# Point defects in crystals that contain cobalt: change in volume per atom, density of states near the Fermi level and maximum atomic spin moment

All change in volume per atom, density of states near the Fermi level and maximum atomic spin moment values in the following table come from r2SCAN+rVV10 calculations in the unnamed code. The table covers 9 point defects in crystals that contain cobalt.

| crystal | crystal structure | defect | change in volume (%) | DOS within 0.4 eV of the Fermi level (states/eV per atom) | max. spin moment of an atom (μB) |
|---|---|---|---|---|---|
| FeCo2Si | Heusler | Pt-doped, cell of 32 atoms | 2.289 | 0.50 | 3.152 |
| Co | hcp | As-doped, cell of 36 atoms | 1.148 | 0.81 | 1.857 |
| CoRh | R-3m | Ni-doped, cell of 32 atoms | -0.903 | 1.00 | 2.184 |
| NbAlCo2 | Heusler | Ge-doped, cell of 32 atoms | 0.034 | 0.20 | 1.236 |
| Co3CuN | Pm-3m | B-doped, cell of 40 atoms | 0.820 | 0.53 | 1.664 |
| Co2B | I4/mcm | P-doped, cell of 24 atoms | 2.792 | 0.70 | 1.459 |
| AlFeCo2 | Heusler | Zn-doped, cell of 32 atoms | -0.072 | 0.45 | 2.933 |
| Co3Si | P6_3/mmc | Al-doped, cell of 24 atoms | 5.264 | 0.91 | 1.429 |
| Co3W | P6_3/mmc | Ti-doped, cell of 24 atoms | -0.544 | 0.57 | 0.691 |

The maximum atomic spin moment ranges from 0.691 μB for Ti-doped Co3W up to 3.152 μB for Pt-doped FeCo2Si. I find no clear connection between maximum atomic spin moment and density of states near the Fermi level among these crystals.